**Results for crystals of space group P4mm that contain sulfur: band gap and formation energy**

Runs in Quantum ESPRESSO with PBE gave the band gap and formation energy of the 8 crystals of space group P4mm that contain sulfur listed in the table.

| crystal | band gap (eV) | formation energy (eV/atom) |
|---|---|---|
| WSO6 | 1.42 | −1.24 |
| Cs2Na2TeS | 2.04 | −1.03 |
| Li2Be2CS | 1.48 | −0.44 |
| Li2Be2SiS | 0.57 | −0.39 |
| Al8Te3Se2S3 | 0.00 | −0.20 |
| In8Te3Se2S3 | 0.00 | −0.13 |
| Ga8Te3Se2S3 | 0.00 | −0.10 |
| Hg8Te3Se2S3 | 0.00 | 0.14 |

The formation energy was highest for Hg8Te3Se2S3 (0.14 eV/atom) and lowest for WSO6 (−1.24 eV/atom). In most cases, a crystal with a larger band gap showed a lower formation energy. Against this tendency, the formation energy of Cs2Na2TeS (−1.03 eV/atom) was higher than that of WSO6 (−1.24 eV/atom), even though Cs2Na2TeS had the larger band gap (2.04 eV against 1.42 eV).

Calculated with PBE, band gaps tend to fall below measured ones.